Density and volume per atom of crystals that contain sulfur from calculation

For 7 crystals that contain sulfur, the density and volume per atom given in the table were obtained from Stillinger-Weber calculations performed with LAMMPS. Unlike the other columns, the mean atomic mass was obtained from the formula rather than from the calculations.

```json
[
  {"crystal": "Zn2SeS", "structure": "Pm", "density (g/cm³)": 4.7, "volume per atom (Å³)": 21.42, "mean atomic mass (u)": 60.4},
  {"crystal": "Zn2CdSeS2", "structure": "Imm2", "density (g/cm³)": 4.8, "volume per atom (Å³)": 22.34, "mean atomic mass (u)": 64.4},
  {"crystal": "ZnCdSeS", "structure": "Pm", "density (g/cm³)": 5.1, "volume per atom (Å³)": 23.70, "mean atomic mass (u)": 72.2},
  {"crystal": "ZnCd2HgSe2S2", "structure": "R3m", "density (g/cm³)": 5.9, "volume per atom (Å³)": 25.09, "mean atomic mass (u)": 89.1},
  {"crystal": "Cd4SeS3", "structure": "Pm", "density (g/cm³)": 5.1, "volume per atom (Å³)": 25.52, "mean atomic mass (u)": 78.1},
  {"crystal": "Cd8Se3S5", "structure": "P3m1", "density (g/cm³)": 5.2, "volume per atom (Å³)": 25.88, "mean atomic mass (u)": 81.0},
  {"crystal": "Cd2Hg3Se2S3", "structure": "R3m", "density (g/cm³)": 6.9, "volume per atom (Å³)": 26.16, "mean atomic mass (u)": 108.1}
]
```

The highest density in the table is found for Cd2Hg3Se2S3, at 6.9 g/cm³, and the lowest for Zn2SeS, at 4.7 g/cm³. A higher mean atomic mass is mostly found in crystals whose density is also higher.